The volume per atom and elastic constant C13 of crystals that contain niobium

Here we have 8 crystals that contain niobium. For each one the table gives the volume per atom and elastic constant C13. These are calculated values, from HSE06 runs in the unnamed code.

| crystal | structure | volume per atom (Å³) | C13 (GPa) |
|---|---|---|---|
| Nb2Al3Ni | P6_3/mmc | 14.702 | 100 |
| NbAl5Pt2 | I4/mmm | 15.309 | 111 |
| Nb2Al3Pt | P6_3/mmc | 15.486 | 117 |
| Nb2AlN | R-3m | 13.959 | 127 |
| TaNb2N3 | R32 | 10.663 | 141 |
| NbO2 | I4_1/a | 11.622 | 177 |
| NbCo2Rh | P4/mmm | 12.479 | 181 |
| NbVN2 | P3m1 | 11.557 | 214 |

In this set, NbVN2 has the highest elastic constant C13: 214 GPa. Nb2Al3Ni lies at the other end, with 100 GPa. Now compare elastic constant C13 and volume per atom. Crystals with a higher elastic constant C13 mostly have a smaller volume per atom. This is a tendency, not a strict rule.

Here is a case that breaks the rule. Nb2Al3Pt has an elastic constant C13 of 117 GPa, Nb2Al3Ni one of 100 GPa. So the elastic constant C13 is higher for Nb2Al3Pt. Its volume per atom is 15.486 Å³, though, and that is larger than 14.702 Å³ for Nb2Al3Ni. In this table, 4 crystals contain aluminium. Their mean elastic constant C13 is 114 GPa. The remaining crystals average 178 GPa.